# Table of crystals of three elements with density and volume per atom

This table covers 8 crystals of three elements. For each crystal it gives the density and volume per atom. The values come from calculations with rev-vdW-DF2 in VASP 6.6.1.

```
crystal	density (g/cm³)	volume per atom (Å³)
NbSeS (R-3m)	5.5	20.6
FePSe3 (C2/m)	5.4	19.9
GePTe3 (R-3)	5.6	28.7
Al3B5As8 (Pm)	4.5	17.1
Sc2Te2S (Cm)	4.8	26.1
Cd3HgSe4 (Cm)	6.0	29.4
MgPb3O4 (I4mm)	7.6	19.5
ZrPtSe4 (P2_1/m)	7.1	23.6
```

The volume per atom ranges from 17.1 Å³ for Al3B5As8 to 29.4 Å³ for Cd3HgSe4. Compare the density with the volume per atom. No clear pattern appears. To get the density, divide the mean atomic mass by the volume per atom. Take the mass in u and the volume in Å³. The factor 1.6605 then converts the result to g/cm³. Compare NbSeS with GePTe3. The density is almost equal, 5.5 g/cm³ against 5.6 g/cm³. The volume per atom is not, 20.6 Å³ against 28.7 Å³.